This table holds calculated values of the transverse speed of sound, density of states near the Fermi level and Young's modulus for 7 crystals that contain gallium. The calculations were done in VASP 6.6.1 at the r2SCAN level. The mean atomic mass follows from the formula and does not depend on the calculations.

| crystal | structure | transverse speed of sound (km/s) | DOS within 0.2 eV of the Fermi level (states/eV per atom) | Young's modulus (GPa) | mean atomic mass (u) |
|---|---|---|---|---|---|
| MgGa3 | Cu3Au type | 1.605 | 0.33 | 38.80 | 58.4 |
| GaInBi2 | P-4m2 | 1.629 | 0.07 | 48.68 | 150.6 |
| Ga2SbAs | P3m1 | 2.638 | 0.02 | 93.08 | 84.0 |
| Mg3GaAs | Pm-3m | 2.591 | 0.48 | 51.66 | 43.5 |
| GaPd5P | P4/mmm | 2.608 | 0.13 | 184.56 | 90.4 |
| Al2GaBiAs2 | P3m1 | 2.622 | 0.03 | 89.57 | 80.4 |
| Zr3Ga | Cu3Au type | 2.869 | 0.71 | 145.26 | 85.8 |

For the Young's modulus, the two extremes are GaPd5P, at 184.56 GPa, and MgGa3, at 38.80 GPa. There is a general tendency for the Young's modulus to be higher in crystals whose transverse speed of sound is higher. Compare Ga2SbAs with GaPd5P. Although the transverse speed of sound of Ga2SbAs (2.638 km/s) is higher than that of GaPd5P (2.608 km/s), the Young's modulus of Ga2SbAs (93.08 GPa) is lower than that of GaPd5P (184.56 GPa). Although Ga2SbAs and GaPd5P share nearly the same transverse speed of sound, 2.638 km/s and 2.608 km/s, they differ clearly in Young's modulus, which is 93.08 GPa for Ga2SbAs and 184.56 GPa for GaPd5P.